We calculate the elastic constant C33, elastic constant C11, Poisson's ratio and minimum direct gap of 9 crystals of space group P-6m2 with PBE, running the unnamed code, and collect the results in this table.

| crystal | C33 (GPa) | C11 (GPa) | Poisson's ratio | minimum direct gap (eV) |
|---|---|---|---|---|
| Mg2TeSe | 110 | 86.7 | 0.3052 | 1.27 |
| YGaIn2O6 | 209 | 208.4 | 0.3566 | 1.51 |
| ScAlBi2O6 | 213 | 178.6 | 0.3562 | 1.63 |
| Y2ScAlO6 | 239 | 241.9 | 0.3003 | 3.14 |
| ScGaIn2O6 | 243 | 247.9 | 0.3217 | 1.85 |
| Lu2ScAlO6 | 249 | 255.5 | 0.2997 | 2.93 |
| ScAlIn2O6 | 261 | 255.7 | 0.3166 | 2.32 |
| AlGaIn2O6 | 275 | 269.4 | 0.3027 | 1.94 |
| SiC | 515 | 463.0 | 0.1770 | 2.75 |

The Poisson's ratio ranges from 0.1770 for SiC to 0.3566 for YGaIn2O6. The minimum direct gap and the Poisson's ratio tend to move in opposite directions: a larger minimum direct gap usually comes with a lower Poisson's ratio. ScAlBi2O6 breaks the pattern relative to Mg2TeSe. Its minimum direct gap is larger (1.63 eV against 1.27 eV), while its Poisson's ratio is higher (0.3562 against 0.3052).

Calculations of this kind cannot tell whether every crystal here can be made. Some of them exist only on paper.